Elastic constant C11 and mean nearest-neighbour distance of crystals of space group I4_1/a, calculated values

I computed the elastic constant C11 and mean nearest-neighbour distance for 8 crystals of space group I4_1/a with PET-OMat-S, using UPET 0.3.1, and collect the results in the following table.

<table>
<tr><th>crystal</th><th>C11 (GPa)</th><th>mean nearest-neighbour distance (Å)</th></tr>
<tr><td>MnZnF4</td><td>131</td><td>2.0052</td></tr>
<tr><td>WAsO4</td><td>297</td><td>2.0638</td></tr>
<tr><td>ZnCdF4</td><td>123</td><td>2.0251</td></tr>
<tr><td>KCoO4</td><td>29</td><td>1.8266</td></tr>
<tr><td>CdNi2O4</td><td>192</td><td>1.9712</td></tr>
<tr><td>ZrV2H4</td><td>241</td><td>1.8371</td></tr>
<tr><td>In4Ni</td><td>93</td><td>2.6953</td></tr>
<tr><td>CaWO4</td><td>127</td><td>1.9373</td></tr>
</table>

I looked for a connection between the mean nearest-neighbour distance and the elastic constant C11 but see none that is clear. I find the highest elastic constant C11 for WAsO4 (297 GPa) and the lowest for KCoO4 (29 GPa). For KCoO4 the mean nearest-neighbour distance is 1.8266 Å, for ZrV2H4 it is 1.8371 Å, nearly the same value. The elastic constant C11, in contrast, is 29 GPa for KCoO4 and 241 GPa for ZrV2H4.